## Calculated mean nearest-neighbour distance and density of crystals of space group P4/mmm

Given below are mean nearest-neighbour distance and density of 6 crystals of space group P4/mmm, as calculated with vdW-DF-cx using Quantum ESPRESSO. The mean atomic mass is given by the chemical formula alone and was not calculated.

| crystal | mean nearest-neighbour distance (Å) | density (g/cm³) | mean atomic mass (u) |
|---|---|---|---|
| MgAl | 2.990 | 2.228 | 25.64 |
| TiAl | 2.800 | 3.924 | 37.42 |
| ZrAl | 2.972 | 5.206 | 59.10 |
| HfAl | 2.947 | 9.336 | 102.74 |
| TaAl | 2.804 | 10.528 | 103.97 |
| La2In8Ir | 3.053 | 8.534 | 126.24 |

La2In8Ir has the largest mean nearest-neighbour distance in the table, at 3.053 Å. TiAl has the smallest, at 2.800 Å. Knowing the mean atomic mass of a crystal here says little about its mean nearest-neighbour distance.